Calculated density and volume per atom for crystals with the diamond structure

We calculated the density and volume per atom of 11 crystals with the diamond structure with PBE, using the unnamed code. The results are listed below.

```
crystal,density (g/cm³),volume per atom (Å³)
C,3.50,5.7
F,2.18,14.5
Co,6.55,14.9
Mn,6.01,15.2
Ni,5.88,16.6
Mo,6.93,23.0
Pt,13.45,24.1
Nb,5.97,25.9
Al,1.62,27.7
As,4.37,28.5
Bi,7.17,48.4
```

Of all entries, Pt has the highest density (13.45 g/cm³) and Al the lowest density (1.62 g/cm³). Sorting the rows by density leaves the volume per atom without any recognisable pattern. The density of a crystal is its mean atomic mass over its volume per atom. For masses in u and volumes in Å³, the factor 1.6605 converts this ratio to g/cm³. Expect PBE to give slightly larger volumes than measured and, as a result, slightly lower densities.